Point defects in crystals that contain oxygen: change in volume per atom, distance to the site's neighbours and gap between filled and empty levels

The table lists the change in volume per atom, distance to the site's neighbours and gap between filled and empty levels of 11 point defects in crystals that contain oxygen. All values were calculated with r2SCAN in VASP 6.6.1.

| crystal | crystal structure | defect | change in volume (%) | mean distance to neighbours (Å) | gap between filled and empty levels (eV) |
|---|---|---|---|---|---|
| AlCuO2 | P6_3/mmc | 25% Pb | 12.7 | 2.31 | 0.000 |
| NaCaBO3 | C2/c | 5.56% Cl | 11.9 | 1.98 | 0.000 |
| Na2MgC2O6 | R-3 | B-doped, cell of 44 atoms | 0.8 | 1.36 | 0.393 |
| Mg2Zn3O5 | Imm2 | Mn-doped, cell of 30 atoms | 0.7 | 2.04 | 0.997 |
| HfSiO4 | Cmmm | Zr-doped, cell of 24 atoms | 0.6 | 2.07 | 2.304 |
| Sr2MgSO6 | Fm-3m | Cu-doped, cell of 40 atoms | 0.5 | 2.09 | 0.000 |
| LuYTa2O8 | C2 | Hf-doped, cell of 24 atoms | 0.4 | 2.00 | 0.000 |
| Na2MoO4 | spinel | F-doped, cell of 28 atoms | 0.4 | 2.04 | 0.927 |
| Ba2ZrHfO6 | Fm-3m | Sr-doped, cell of 40 atoms | −0.5 | 2.93 | 3.930 |
| CsHSO4 | P2_1/c | Rb-doped, cell of 28 atoms | −2.7 | 3.24 | 6.380 |
| Na3SbO4 | P-43n | P-doped, cell of 32 atoms | −3.4 | 1.56 | 2.871 |

In this table, the change in volume per atom mostly falls as the gap between filled and empty levels rises. A few crystals may depart from this. An example against the trend is Mn-doped Mg2Zn3O5. Its gap between filled and empty levels of 0.997 eV exceeds the 0.000 eV of Hf-doped LuYTa2O8. Its change in volume per atom of 0.7 % is nonetheless larger than that of Hf-doped LuYTa2O8, which is 0.4 %.